The values below are volume per atom, formation energy and effective electron mass of 13 crystals of three elements, computed with AM05 as implemented in SIESTA 5.4.2.

```
crystal    structure  volume per atom (Å³)  formation energy (eV/atom)  electron mass (mₑ)
La5ScO9         P3m1                  15.3                     -3.4326                 1.8
La3ScO6           R3                  15.5                     -3.4133                 0.8
YTaO4           C2/m                  15.1                     -3.2744                 1.1
ScAlO3          C2/m                  11.2                     -3.2696                 1.3
HfWO5           I4mm                  19.1                     -2.6369                 0.4
Cs4IBr3        Im-3m                  42.3                     -1.9977                 0.3
Cs4I3Br        Im-3m                  46.4                     -1.9072                 0.3
MgPb2S3         Immm                  23.7                     -0.8129                 0.2
NaAuO           Cmme                  18.7                     -0.6784                 0.8
Ga3In5Se8         C2                  26.6                     -0.4520                 0.3
Pb5Te4S       I4/mmm                  32.6                     -0.4165                 0.2
Cu3AgBr4       P-43m                  24.4                     -0.2345                 0.2
InBN2           P3m1                  10.5                     -0.0415                 0.2
```

Where the effective electron mass is larger, the formation energy is usually lower. Compare NaAuO and Cs4IBr3: the effective electron mass is 0.8 mₑ for NaAuO and 0.3 mₑ for Cs4IBr3, yet the formation energy of NaAuO, -0.6784 eV/atom, is higher than that of Cs4IBr3, -1.9977 eV/atom. Averaged over the 3 crystals that contain scandium, the formation energy is -3.3718 eV/atom, compared with -1.2452 eV/atom for the rest.